The table lists the elastic constant C13, elastic constant C33, lattice parameter c and elastic constant C12 of 6 crystals of space group R3m that contain chlorine, calculated with PBE+D3(BJ) in VASP.

| crystal | C13 (GPa) | C33 (GPa) | c (Å) | C12 (GPa) |
|---|---|---|---|---|
| Hf2BrN2Cl | 16 | 46.17 | 28.3803 | 86 |
| Mg2PCl | 19 | 33.49 | 18.9948 | 46 |
| Zr2BrN2Cl | 16 | 45.90 | 28.3605 | 74 |
| NbSbN2Cl2 | 29 | 41.86 | 28.5881 | 44 |
| NiICl | 10 | 31.17 | 18.0164 | 24 |
| Zn2NCl | 14 | 51.77 | 19.3459 | 65 |

- In general, a higher elastic constant C33 goes with a higher elastic constant C12 in this table.
- Compare NbSbN2Cl2 and Mg2PCl: the elastic constant C33 is 41.86 GPa for NbSbN2Cl2 and 33.49 GPa for Mg2PCl, so NbSbN2Cl2 has the higher elastic constant C33. Its elastic constant C12 is nevertheless lower, at 44 GPa against 46 GPa.
- The largest and smallest values of elastic constant C12 are found for Hf2BrN2Cl (86 GPa) and NiICl (24 GPa) respectively.

Calculations of this kind do not show whether all of these crystals can be made. Some of them exist only on paper.